# Calculated density, minimum direct gap and volume per atom of crystals that contain tin

The table lists the density, minimum direct gap and volume per atom of 9 crystals that contain tin, calculated with rVV10 in the unnamed code. The mean atomic mass is not a calculated result. It follows from the formula.

```
crystal             density (g/cm³)  minimum direct gap (eV)  mean atomic mass (u)  volume per atom (Å³)
ZrSnSe4 (P-3m1)               5.462                     0.83                    88                 26.64
Sn4Se3S (Pm)                  5.492                     0.91                    93                 28.11
HfSn4S10 (P-3m1)              4.599                     1.35                    65                 23.44
GeSnO4 (P-3m1)                5.610                     1.48                    43                 12.60
ZnSnO2 (P4/nmm)               5.723                     1.54                    54                 15.68
SnPb5O6 (Pm)                  8.470                     1.60                   104                 20.43
GeSn3O4 (P4mm)                5.751                     1.63                    62                 17.78
MgZnSn2O4 (P4/nmm)            5.218                     1.63                    49                 15.56
Sr2TiSnO6 (P4/mmm)            5.542                     2.30                    44                 13.12
```

Across the table the minimum direct gap ranges from 0.83 eV for ZrSnSe4 to 2.30 eV for Sr2TiSnO6. The minimum direct gap and the volume per atom tend to move in opposite directions: where the minimum direct gap is larger, the volume per atom is usually smaller. An exception appears with GeSn3O4, whose minimum direct gap of 1.63 eV exceeds that of GeSnO4 (1.48 eV). Its volume per atom, 17.78 Å³, is nevertheless larger than that of GeSnO4, 12.60 Å³.